Table: density and volume per atom of crystals that contain bromine

I've put the density and volume per atom of 11 crystals that contain bromine into the table below. The figures come from PBE calculations run in VASP. The mean atomic mass isn't a calculated result, of course: it follows directly from the formula.

| crystal | structure | mean atomic mass (u) | density (g/cm³) | volume per atom (Å³) |
|---|---|---|---|---|
| Si3Br | Fd-3m | 41.04 | 2.0 | 34.85 |
| CaAlBrCl3 | P4/mmm | 42.22 | 1.8 | 38.52 |
| Sn2H3Br | I-4m2 | 53.39 | 5.2 | 17.16 |
| TiBr | zinc blende | 63.89 | 3.9 | 26.87 |
| Zn2Br3 | P-3m1 | 74.09 | 4.4 | 27.76 |
| ZrBr5 | F-43m | 81.79 | 5.2 | 26.08 |
| RbBr | NiAs type | 82.69 | 3.2 | 43.35 |
| BaCaBr4 | F-43m | 82.84 | 4.0 | 34.04 |
| CsSnBr3 | cubic perovskite | 98.27 | 4.0 | 41.02 |
| Sb3Br | Fm-3m | 111.30 | 6.9 | 26.78 |
| Hf4Br | F-43m | 158.77 | 9.0 | 29.43 |

In most cases a higher density goes with a smaller volume per atom, although there are exceptions. Hf4Br goes against this: its density is higher than that of Sn2H3Br (9.0 g/cm³ against 5.2 g/cm³), yet its volume per atom is larger (29.43 Å³ against 17.16 Å³). Although Hf4Br has more volume per atom than Sn2H3Br, it is still denser, because its mean atomic mass is higher: 158.77 u compared with 53.39 u. Of all the crystals here, Hf4Br has the highest density (9.0 g/cm³) and CaAlBrCl3 the lowest (1.8 g/cm³). Bear in mind that PBE tends to overestimate volumes slightly, so the densities it gives are a touch low.